### Calculated effective hole mass, linear thermal expansion coefficient at 300 K and formation energy for crystals that contain yttrium

The table below lists effective hole mass, linear thermal expansion coefficient at 300 K and formation energy for 10 crystals that contain yttrium. All values were calculated with PBEsol in Quantum ESPRESSO.

| crystal | structure | hole mass (mₑ) | linear thermal expansion at 300 K (×10⁻⁶/K) | formation energy (eV/atom) |
|---|---|---|---|---|
| LiYTe2 | R-3m | 0.45 | 21.25 | -1.31 |
| RbYTe2 | R-3m | 0.32 | 17.07 | -1.39 |
| CsYTe2 | R-3m | 0.32 | 16.18 | -1.40 |
| LiYSe2 | R-3m | 0.60 | 20.82 | -1.72 |
| LiYS2 | R-3m | 0.89 | 20.48 | -1.92 |
| YPO4 | I4_1/amd | 2.78 | 4.58 | -3.14 |
| YTaO4 | I4_1/amd | 4.96 | 3.23 | -3.21 |
| YScSi2O7 | C2 | 2.33 | 1.95 | -3.30 |
| Y2O3 | P-3m1 | 0.87 | 10.99 | -3.63 |
| YOF | R-3m | 2.67 | 11.68 | -3.96 |

LiYTe2 has the largest linear thermal expansion coefficient at 300 K in the table, at 21.25 ×10⁻⁶/K. YScSi2O7 has the smallest, at 1.95 ×10⁻⁶/K. Crystals with a larger linear thermal expansion coefficient at 300 K mostly have a higher formation energy as well. It is a tendency, not a strict rule.

YOF and YTaO4 go against this. YOF has the larger linear thermal expansion coefficient at 300 K, 11.68 ×10⁻⁶/K against 3.23 ×10⁻⁶/K. Yet its formation energy is lower, -3.96 eV/atom against -3.21 eV/atom. The mean linear thermal expansion coefficient at 300 K is 6.49 ×10⁻⁶/K for the 5 crystals that contain oxygen. It is 19.16 ×10⁻⁶/K for all others. Only one element changes along LiYS2 20.48 ×10⁻⁶/K, LiYSe2 20.82 ×10⁻⁶/K, LiYTe2 21.25 ×10⁻⁶/K, going down a group. The linear thermal expansion coefficient at 300 K rises at each step.